**Table of substitution energy, change in volume per atom and distance to the site's neighbours for point defects in crystals that contain gallium**

Each row is one of 21 point defects in crystals that contain gallium. The columns hold substitution energy, change in volume per atom and distance to the site's neighbours. The values come from PBEsol calculations run in the unnamed code.

\begin{tabular}{lrrrrr}
\hline
crystal & crystal structure & defect & substitution energy (eV) & change in volume (\%) & mean distance to neighbours (Å) \\
\hline
Hf5GaSn3 & P6\_3/mcm & Ti-doped, cell of 36 atoms & 0.0 & -0.59 & 2.9308 \\
GaInSb2 & Cm & Te-doped, +2\% biaxial strain in the (11-20) plane, cell of 36 atoms & -0.1 & 0.36 & 2.8773 \\
SrGa2Te2Se2 & Cccm & Cl-doped, cell of 28 atoms & 0.0 & -0.47 & 2.8270 \\
AlGa2SbP2 & Imm2 & Pb-doped, −2.25\% biaxial strain in the (001) plane, cell of 30 atoms & 1.9 & 1.84 & 2.7522 \\
GaIn2Sb3 & Imm2 & As-doped, cell of 30 atoms & -0.1 & -1.43 & 2.6003 \\
ThGa2 & I4\_1/amd & In-doped, +1.6\% biaxial strain in the (001) plane, cell of 30 atoms & 0.8 & 0.72 & 2.5428 \\
AlGaIn4P6 & Cm & Mg-doped, cell of 48 atoms & 0.2 & -0.25 & 2.4997 \\
Ga2InSbAs2 & Imm2 & Zn-doped, −1\% biaxial strain in the (001) plane, cell of 30 atoms & 0.3 & -0.53 & 2.4817 \\
GaAgSe2 & I-42d & Zn-doped, cell of 40 atoms & 0.6 & -0.35 & 2.4301 \\
Al5GaAs3P3 & P3m1 & Zn-doped, cell of 48 atoms & 1.2 & -0.19 & 2.4038 \\
YScGaN3 & P3m1 & Pb-doped, cell of 24 atoms & 6.9 & 3.23 & 2.3750 \\
GaCuSe2 & I-42d & Fe-doped, cell of 32 atoms & 1.4 & -0.68 & 2.3726 \\
Ga2SeS2 & I4\_1md & Al-doped, cell of 30 atoms & -0.8 & -0.15 & 2.3098 \\
ScAl2GaN4 & Pm & Cd-doped, cell of 32 atoms & 3.9 & 2.22 & 2.1696 \\
YGaO3 & P6\_3cm & P-doped, cell of 30 atoms & 7.2 & 4.15 & 2.1597 \\
Al2GaInN4 & Cm & Mg-doped, cell of 32 atoms & 2.9 & 1.28 & 2.0597 \\
MgGa2GeN4 & I-4 & Sc-doped, cell of 40 atoms & -1.7 & 1.24 & 2.0465 \\
AlGa3O6 & Cm & Sn-doped, cell of 30 atoms & 2.9 & 3.53 & 2.0189 \\
GaInO3 & P6\_3/mmc & Al-doped, cell of 40 atoms & -2.9 & -2.23 & 1.9898 \\
Sr2TaGaO6 & I4/m & N-doped, cell of 30 atoms & 5.2 & 0.73 & 1.9838 \\
AlGaAsN & P3m1 & Be-doped, −1\% biaxial strain in the (0001) plane, cell of 36 atoms & -0.3 & -0.63 & 1.6834 \\
\hline
\end{tabular}

Where the change in volume per atom is larger, the substitution energy is usually higher too. Sc-doped MgGa2GeN4 and Fe-doped GaCuSe2 are one exception to this. The change in volume per atom of Sc-doped MgGa2GeN4 is larger (1.24 % against -0.68 %). Its substitution energy is lower (-1.7 eV against 1.4 eV). Compare In-doped ThGa2 with N-doped Sr2TaGaO6. Their changes in volume per atom nearly match, at 0.72 % and 0.73 %. Their substitution energies do not, at 0.8 eV and 5.2 eV. The substitution energy ranges from -2.9 eV for Al-doped GaInO3 to 7.2 eV for P-doped YGaO3.